## Computed change in volume per atom, distance to the site's neighbours and maximum atomic spin moment of magnesium-doped crystals that contain oxygen

The table below lists change in volume per atom, distance to the site's neighbours and maximum atomic spin moment for 12 magnesium-doped crystals that contain oxygen, all calculated with r2SCAN in the unnamed plane-wave code.

| crystal | crystal structure | defect | change in volume (%) | mean distance to neighbours (Å) | max. spin moment of an atom (μB) |
|---|---|---|---|---|---|
| SiO2 | P3_221 | Mg-doped, cell of 27 atoms | 9.3 | 1.91 | 0.4 |
| LiO | P6_3/mmc | Mg-doped, cell of 32 atoms | 2.7 | 2.00 | 0.1 |
| LuAlGa2O6 | R3 | Mg-doped, cell of 40 atoms | 1.8 | 2.06 | 0.1 |
| YAlO3 | R32 | Mg-doped, cell of 40 atoms | 1.3 | 2.14 | 0.1 |
| TiO2 | I4_1/amd | Mg-doped, cell of 30 atoms | 0.9 | 2.05 | 0.2 |
| Ba2CuO2F | R-3m | Mg-doped, cell of 42 atoms | 0.8 | 1.88 | 0.0 |
| LiCr3O8 | Pnnm | Mg-doped, cell of 48 atoms | -0.1 | 2.08 | 2.3 |
| LaLuY2O6 | P3m1 | Mg-doped, cell of 40 atoms | -0.3 | 2.43 | 0.2 |
| ScInSi2O7 | C2 | Mg-doped, cell of 44 atoms | -0.6 | 2.14 | 0.1 |
| ZrO2 | P2_1/c | Mg-doped, cell of 24 atoms | -0.8 | 2.18 | 0.7 |
| InGaZnO4 | R3m | Mg-doped, cell of 28 atoms | -1.7 | 2.15 | 0.1 |
| YTaO4 | C2/c | Mg-doped, cell of 24 atoms | -1.8 | 2.36 | 0.2 |

The distance to the site's neighbours is largest for Mg-doped LaLuY2O6, at 2.43 Å, and smallest for Mg-doped Ba2CuO2F, at 1.88 Å. In most cases a larger distance to the site's neighbours goes along with a smaller change in volume per atom. Mg-doped LuAlGa2O6 goes against this: its distance to the site's neighbours is larger than that of Mg-doped Ba2CuO2F (2.06 Å against 1.88 Å), yet its change in volume per atom is larger (1.8 % against 0.8 %). The same kind of exception shows up for Mg-doped LaLuY2O6 and Mg-doped InGaZnO4. Although Mg-doped LaLuY2O6 has the larger distance to the site's neighbours of the two (2.43 Å vs. 2.15 Å), its change in volume per atom of -0.3 % is larger than the -1.7 % of Mg-doped InGaZnO4. For distance to the site's neighbours, the mean is 2.31 Å across the 3 crystals that contain yttrium and 2.05 Å across the others.